On the longitudinal speed of sound and density of states near the Fermi level of crystals of two elements

What follows is a table of 14 crystals of two elements together with their longitudinal speed of sound and density of states near the Fermi level. The values are not measured but calculated, using PBEsol as implemented in the unnamed plane-wave code.

```json
[
  {"crystal": "TiMo6", "structure": "C2/m", "longitudinal speed of sound (km/s)": 6.4, "DOS within 0.2 eV of the Fermi level (states/eV per atom)": 0.606},
  {"crystal": "YCu", "structure": "CsCl type", "longitudinal speed of sound (km/s)": 4.5, "DOS within 0.2 eV of the Fermi level (states/eV per atom)": 0.567},
  {"crystal": "Mn2P", "structure": "I4/mcm", "longitudinal speed of sound (km/s)": 7.4, "DOS within 0.2 eV of the Fermi level (states/eV per atom)": 1.188},
  {"crystal": "LiNi8", "structure": "I4/mmm", "longitudinal speed of sound (km/s)": 6.1, "DOS within 0.2 eV of the Fermi level (states/eV per atom)": 1.538},
  {"crystal": "LiLu", "structure": "CsCl type", "longitudinal speed of sound (km/s)": 3.2, "DOS within 0.2 eV of the Fermi level (states/eV per atom)": 1.018},
  {"crystal": "TiPd7", "structure": "Fm-3m", "longitudinal speed of sound (km/s)": 5.2, "DOS within 0.2 eV of the Fermi level (states/eV per atom)": 1.108},
  {"crystal": "Ta2Nb", "structure": "CdI2 type", "longitudinal speed of sound (km/s)": 4.4, "DOS within 0.2 eV of the Fermi level (states/eV per atom)": 1.296},
  {"crystal": "NaCu2", "structure": "cubic Laves", "longitudinal speed of sound (km/s)": 4.7, "DOS within 0.2 eV of the Fermi level (states/eV per atom)": 0.275},
  {"crystal": "Ti3N2", "structure": "R-3m", "longitudinal speed of sound (km/s)": 8.2, "DOS within 0.2 eV of the Fermi level (states/eV per atom)": 0.530},
  {"crystal": "Ta2P3", "structure": "P-6m2", "longitudinal speed of sound (km/s)": 5.5, "DOS within 0.2 eV of the Fermi level (states/eV per atom)": 0.506},
  {"crystal": "Ta6Nb", "structure": "R-3", "longitudinal speed of sound (km/s)": 4.3, "DOS within 0.2 eV of the Fermi level (states/eV per atom)": 1.356},
  {"crystal": "PtSi", "structure": "Pnma", "longitudinal speed of sound (km/s)": 4.9, "DOS within 0.2 eV of the Fermi level (states/eV per atom)": 0.232},
  {"crystal": "Cu2Mo", "structure": "P6/mmm", "longitudinal speed of sound (km/s)": 5.8, "DOS within 0.2 eV of the Fermi level (states/eV per atom)": 0.859},
  {"crystal": "Pt5Rh", "structure": "P4/mmm", "longitudinal speed of sound (km/s)": 4.5, "DOS within 0.2 eV of the Fermi level (states/eV per atom)": 1.751}
]
```

If one sets the density of states near the Fermi level against the longitudinal speed of sound, no consistent pattern emerges for these crystals.